### Minimum direct gaps of crystals of three elements

The table below lists minimum direct gaps for 15 crystals of three elements, calculated with PBEsol in FLEUR MaX-R8.1. Before the calculations, each structure was relaxed with PBE. Mean atomic mass is taken from the formula and is not an output of the calculations.

```
crystal                mean atomic mass (u)  minimum direct gap (eV)
Sr2FeH6 (Fm-3m)                          26                     1.20
LiNbO3 (R-3)                             30                     3.92
B3SbP2 (Imm2)                            36                     0.73
Sc3InN4 (I4/mmm)                         38                     0.65
TiSn3O8 (I-42m)                          44                     1.74
GaInO3 (R-3)                             47                     1.64
K5NaSe3 (P-62m)                          51                     1.13
AlIn3N4 (Pm-3m)                          53                     1.23
Y2Hf2O7 (Fd-3m)                          59                     3.14
Na3SbSe4 (I-43m)                         63                     0.91
Mg5Te3Se2 (C2/m)                         66                     0.90
KScBr4 (Cmmm)                            67                     2.37
Na3TaSe4 (I-43m)                         71                     1.60
Ba2Br2O (Cmmm)                           90                     3.28
TiPtSn (half-Heusler)                   121                     1.45
```

LiNbO3 has the largest minimum direct gap, 3.92 eV, and Sc3InN4 the smallest, 0.65 eV. No clear link between mean atomic mass and minimum direct gap appears in these data. Mg5Te3Se2 (mean atomic mass 66 u, minimum direct gap 0.90 eV) and KScBr4 (mean atomic mass 67 u, minimum direct gap 2.37 eV) match closely in mean atomic mass but not in minimum direct gap.